For 9 point defects in crystals that contain silicon I computed the maximum shift of a host atom, outward shift of the neighbours and defect formation energy with PET-MAD-S 1.6. The calculations were carried out in UPET 0.3.1, and the table summarizes the results.

\begin{tabular}{lrrrrr}
\hline
crystal & crystal structure & defect & max. shift of a host atom (Å) & mean outward shift of neighbours (Å) & defect formation energy (eV) \\
\hline
TaSiC2 & P3m1 & Si-on-C antisite (site 5 of 6), cell of 36 atoms & 0.68 & 0.31 & 3.29 \\
Pt2Si3 & P6\_3/mmc & Pt-on-Si antisite (6-fold site), cell of 30 atoms & 0.13 & 0.13 & 1.38 \\
RuSi & CsCl type & Si vacancy, cell of 31 atoms & 0.08 & 0.05 & 1.20 \\
SiS2 & I-42d & Si-on-S antisite, cell of 24 atoms & 0.18 & 0.03 & 2.69 \\
PdPt3Si2 & Amm2 & Si-on-Pd antisite (site 1 of 2), cell of 36 atoms & 0.34 & 0.02 & 1.95 \\
Ta5Si3 & I4/mcm & Si vacancy (10-fold site), cell of 31 atoms & 0.05 & -0.01 & 3.85 \\
Si7Ge & R3 & Si-on-Ge antisite, cell of 32 atoms & 0.05 & -0.04 & 1.58 \\
Si7C & Amm2 & Si vacancy (site 2 of 5), cell of 31 atoms & 1.38 & -0.45 & 2.07 \\
Si3Ge3Sn2 & Cm & Ge vacancy (next to 2 Ge and 2 Si), cell of 31 atoms & 2.17 & -0.59 & 2.05 \\
\hline
\end{tabular}

The defect formation energy ranges from 1.20 eV for the Si vacancy in RuSi to 3.85 eV for the Si vacancy in Ta5Si3. The defect formation energies and maximum shifts of a host atom in the table do not vary together in any evident manner.

Defect energies are for neutral defects, with atoms taken from or returned to the pure elements.